Distance to the site's neighbours, maximum atomic spin moment and change in volume per atom of point defects in crystals that contain oxygen: calculated values

Calculations with LDA in the unnamed code gave the distance to the site's neighbours, maximum atomic spin moment and change in volume per atom shown below for 15 point defects in crystals that contain oxygen.

```
crystal     crystal structure                      defect  mean distance to neighbours (Å)  max. spin moment of an atom (μB)  change in volume (%)
Y2O3                     R-3c  As-doped, cell of 30 atoms                           2.9367                               0.4                   6.4
Nb2VWO8                  P2/m  Se-doped, cell of 24 atoms                           2.4051                               1.1                   5.1
Ti2NbVO8                   Cm  Pb-doped, cell of 36 atoms                           2.4043                               1.1                   3.8
Al2O3                    R-3c  Er-doped, cell of 40 atoms                           2.1531                               2.8                   3.6
ScAlGaInO6                 R3  Cd-doped, cell of 40 atoms                           2.1788                               0.1                   3.0
ZrHfO4                  P-4m2                     12.5% N                           2.5020                               0.6                   2.7
Na3ClO                  Pm-3m  Te-doped, cell of 40 atoms                           3.1294                               0.2                   2.0
Al3GaO6                    R3  Ge-doped, cell of 40 atoms                           2.0605                               0.2                   1.2
AlGaIn2O6               P-6m2  Zn-doped, cell of 40 atoms                           1.9772                               0.1                   1.0
SiO2                 P4_2/mnm   N-doped, cell of 24 atoms                           1.7862                               0.5                   0.9
Cs2RbTaO8               I-42m   N-doped, cell of 24 atoms                           1.3555                               0.3                   0.8
TaNb2VO10                Amm2                      25% Ti                           1.8740                               0.2                   0.8
In2O3                    Pbcn   N-doped, cell of 40 atoms                           2.2073                               0.5                   0.4
CoO                      R-3m  Fe-doped, cell of 28 atoms                           2.0774                               3.1                   0.4
AlGaBi2O6                  R3  Ti-doped, cell of 40 atoms                           2.1117                               0.6                  −1.6
```

No clear relation between the maximum atomic spin moment and the distance to the site's neighbours is apparent in these data.